The following table holds calculated values. It gives the maximum gap near the Fermi level and maximum atomic spin moment for 9 point defects in crystals that contain rhodium. The calculations used PBE in VASP.

```
crystal,crystal structure,defect,max. gap near the Fermi level (eV),max. spin moment of an atom (μB)
MgRh2O4,spinel,"Cu-doped, cell of 56 atoms",0.877,0.20
Na2LiRh3O6,C2/m,"P-doped, cell of 36 atoms",0.751,0.15
CuRhO2,R-3m,"Cu-on-Rh antisite, cell of 28 atoms",0.688,0.65
ZnRh2O4,spinel,"Rh vacancy, cell of 55 atoms",0.399,0.10
MgZnRh4O8,F-43m,"Rh vacancy, cell of 27 atoms",0.329,0.18
RhF3,R-3c,16.7% O,0.313,0.36
LiRhO2,Fd-3m,"Co-doped, cell of 32 atoms",0.277,1.98
RhAgO2,R-3m,14.3% Mn,0.271,3.90
Rh2S3,R-3c,"Mn-doped, cell of 30 atoms",0.255,2.21
```

Among these crystals, the maximum gap near the Fermi level is largest for Cu-doped MgRh2O4 (0.877 eV). It is smallest for Mn-doped Rh2S3 (0.255 eV). As a rule, a larger maximum atomic spin moment goes with a smaller maximum gap near the Fermi level in this table. Compare Cu-doped MgRh2O4 with the Rh vacancy in ZnRh2O4. The maximum atomic spin moment is larger for Cu-doped MgRh2O4 (0.20 μB against 0.10 μB). The maximum gap near the Fermi level is larger for Cu-doped MgRh2O4 (0.877 eV against 0.399 eV). This runs against the tendency.